Calculated elastic constant C12, transverse speed of sound and elastic constant C33 for crystals of space group P6/mmm

Calculations with r2SCAN in the unnamed plane-wave code give the elastic constant C12, transverse speed of sound and elastic constant C33 of the 14 crystals of space group P6/mmm shown in the table. The mean atomic mass is not a result of the calculations. It follows directly from the chemical formula.

```
crystal	mean atomic mass (u)	C12 (GPa)	transverse speed of sound (km/s)	C33 (GPa)
LaRu3B2	77.29	171.65	3.3	363.8
CdRe3Ge2	136.05	156.05	2.6	325.7
TaB2	67.52	149.70	4.1	458.5
MoB2	39.19	135.31	4.8	408.0
VB2	24.19	122.34	7.0	512.3
NbB2	38.18	120.25	5.6	439.1
WO3	57.96	96.14	4.4	613.7
ZrNbB4	37.90	91.75	6.0	455.7
CaPd5	95.36	90.17	2.5	241.9
MoO3	35.99	85.66	5.3	544.2
ZrBe5	22.71	83.16	5.8	279.8
LaAg2	118.22	76.33	1.4	50.9
HfB2	66.70	65.99	4.8	460.1
Mn3CdGe2	70.41	44.42	2.5	153.7
```

The transverse speed of sound ranges from 1.4 km/s for LaAg2 to 7.0 km/s for VB2. In general, the higher the mean atomic mass, the lower the transverse speed of sound, although the trend is not strict. The trend does not hold for every pair. CdRe3Ge2 has the higher mean atomic mass (136.05 u against 95.36 u), yet its transverse speed of sound is higher than that of CaPd5 (2.6 km/s against 2.5 km/s). The 7 crystals that contain boron have a mean transverse speed of sound of 5.1 km/s. The others have a mean of 3.5 km/s. The series VB2 7.0 km/s, NbB2 5.6 km/s, TaB2 4.1 km/s varies only one element down a group of the periodic table. The transverse speed of sound falls at every step.